Crystals of three elements: elastic constant C12, elastic constant C11 and band gap

The table below lists the elastic constant C12, elastic constant C11 and band gap of 9 crystals of three elements, all calculated with PBEsol in GPAW 26.7.0.

```json
[
  {"crystal": "Lu3InP (Pm-3m)", "C12 (GPa)": 11, "C11 (GPa)": 196, "band gap (eV)": 0.0},
  {"crystal": "AlAsO4 (I-4)", "C12 (GPa)": -10, "C11 (GPa)": 54, "band gap (eV)": 4.4},
  {"crystal": "Ti2AlB (P6_3/mmc)", "C12 (GPa)": 83, "C11 (GPa)": 210, "band gap (eV)": 0.0},
  {"crystal": "ZrHf3N4 (P-6m2)", "C12 (GPa)": 152, "C11 (GPa)": 545, "band gap (eV)": 0.0},
  {"crystal": "CsNbO3 (cubic perovskite)", "C12 (GPa)": 95, "C11 (GPa)": 353, "band gap (eV)": 1.3},
  {"crystal": "CsHgSb (P6_3/mmc)", "C12 (GPa)": 30, "C11 (GPa)": 59, "band gap (eV)": 0.0},
  {"crystal": "CsLaTe2 (R-3m)", "C12 (GPa)": 14, "C11 (GPa)": 46, "band gap (eV)": 1.5},
  {"crystal": "KAlSi (half-Heusler)", "C12 (GPa)": 11, "C11 (GPa)": 93, "band gap (eV)": 0.3},
  {"crystal": "Cs3I2Br (P4/mmm)", "C12 (GPa)": 7, "C11 (GPa)": 27, "band gap (eV)": 3.8}
]
```

A lower elastic constant C11 is usually found in the crystals with a larger band gap, although not in every case. An example that breaks the trend is CsNbO3, which has a larger band gap than CsHgSb (1.3 eV and 0.0 eV) but an elastic constant C11 that is higher (353 GPa and 59 GPa).